### Table of volume per atom and formation energy for crystals that contain niobium

Entries: 15 crystals that contain niobium. For each, volume per atom and formation energy as calculated with PBE (GPAW 26.7.0).

```
crystal      structure  volume per atom (Å³)  formation energy (eV/atom)
HfNb2O6           C222                 23.73                     -2.5619
Sr2NbSbO6       P4/mmm                 14.58                     -2.3467
NbCuO3            R-3c                 11.26                     -1.8894
Zr2HfNbS8         C222                 22.73                     -1.2894
TaNbN2              Pm                 10.91                     -1.1534
Nb2Mo2Se3S3         Pm                 18.66                     -0.7980
Nb3MoN4          Pm-3m                 10.58                     -0.7640
NbAsP             C2/m                 17.31                     -0.6241
NbVPC              R3m                 12.65                     -0.6182
Nb4AlGaC2        P-3m1                 14.57                     -0.6041
NbGe2           I4/mmm                 16.49                     -0.2891
TaNbGaCo3        P-6m2                 13.33                     -0.2668
NbVB              P3m1                 13.19                     -0.2034
Ti3Nb             Amm2                 17.52                      0.0504
LiNb         CsCl type                 15.41                      0.6517
```

In this set, volume per atom does not follow formation energy in any clear way. 3 crystals contain oxygen. Their mean formation energy is -2.2660 eV/atom, against -0.4924 eV/atom for the rest. Range of formation energy: from -2.5619 eV/atom for HfNb2O6 to 0.6517 eV/atom for LiNb.